**Shear modulus, minimum optical phonon frequency, mean nearest-neighbour distance and formation energy in a set of crystals of space group Imm2 that contain sulfur**

Here are 11 crystals of space group Imm2 that contain sulfur. For each one the table gives the shear modulus, minimum optical phonon frequency, mean nearest-neighbour distance and formation energy. These are calculated values, from PET-OMAD-S runs in UPET.

\begin{tabular}{lrrrr}
\hline
crystal & shear modulus (GPa) & min. optical phonon at Γ (cm⁻¹) & mean nearest-neighbour distance (Å) & formation energy (eV/atom) \\
\hline
Hg3TeSeS & 11 & 11.32 & 2.640 & -0.16 \\
Mg3Se2S & 13 & 61.43 & 2.491 & -1.28 \\
MgCd2Se2S & 15 & 40.76 & 2.521 & -0.82 \\
Cd3TeSeS & 15 & 33.13 & 2.621 & -0.50 \\
MgCd4Se4S & 15 & 34.20 & 2.582 & -0.72 \\
Cd5TeSe2S2 & 16 & 30.08 & 2.584 & -0.54 \\
MgCd2S3 & 17 & 51.33 & 2.470 & -0.90 \\
ZnCd4Se3S2 & 17 & 32.34 & 2.480 & -0.61 \\
ZnCd2S3 & 22 & 52.87 & 2.390 & -0.69 \\
Zn3TeSeS & 26 & 52.87 & 2.431 & -0.60 \\
Zn7Se6S & 29 & 40.33 & 2.405 & -0.69 \\
\hline
\end{tabular}

Of all the crystals here, Zn7Se6S has the highest shear modulus: 29 GPa. At the other end sits Hg3TeSeS, with 11 GPa. Crystals with a higher shear modulus tend to have a smaller mean nearest-neighbour distance. The rule is not strict. Compare Cd5TeSe2S2 and Mg3Se2S. Cd5TeSe2S2 has the higher shear modulus, 16 GPa against 13 GPa. But its mean nearest-neighbour distance, 2.584 Å, is larger than the 2.491 Å of Mg3Se2S. Down one group of the periodic table the shear modulus falls step by step: Zn3TeSeS 26 GPa, Cd3TeSeS 15 GPa, Hg3TeSeS 11 GPa.